## Data brief: bulk modulus, shear modulus, formation energy and effective hole mass of crystals that contain aluminium

The table lists bulk modulus, shear modulus, formation energy and effective hole mass for 8 crystals that contain aluminium. All values were calculated with r2SCAN+D4 in the unnamed plane-wave code.

| crystal | bulk modulus (GPa) | shear modulus (GPa) | formation energy (eV/atom) | hole mass (mₑ) |
|---|---|---|---|---|
| GaAlSb2 (Pmn2_1) | 56.4 | 33.88 | -0.2238 | 0.141 |
| Al4TeSe2S (P3m1) | 28.4 | 17.50 | -0.7419 | 0.322 |
| Al4AsP3 (Amm2) | 88.5 | 50.04 | -0.6991 | 0.330 |
| AlGaTeSe (P3m1) | 26.9 | 16.73 | -0.5695 | 0.352 |
| Al2TeSe (P-6m2) | 26.0 | 15.90 | -0.5987 | 0.450 |
| AlGaS3 (R3c) | 104.8 | 47.93 | -1.0129 | 0.625 |
| Al2SeS (P-6m2) | 31.1 | 18.84 | -0.9322 | 0.626 |
| Al2GaInS6 (R3) | 99.5 | 45.60 | -1.0197 | 0.660 |

The trend is negative. A higher formation energy usually comes with a smaller effective hole mass. Compare AlGaTeSe with Al4TeSe2S. The formation energy of AlGaTeSe is higher, at -0.5695 eV/atom against -0.7419 eV/atom. The effective hole mass of AlGaTeSe is larger, at 0.352 mₑ against 0.322 mₑ. This breaks the trend.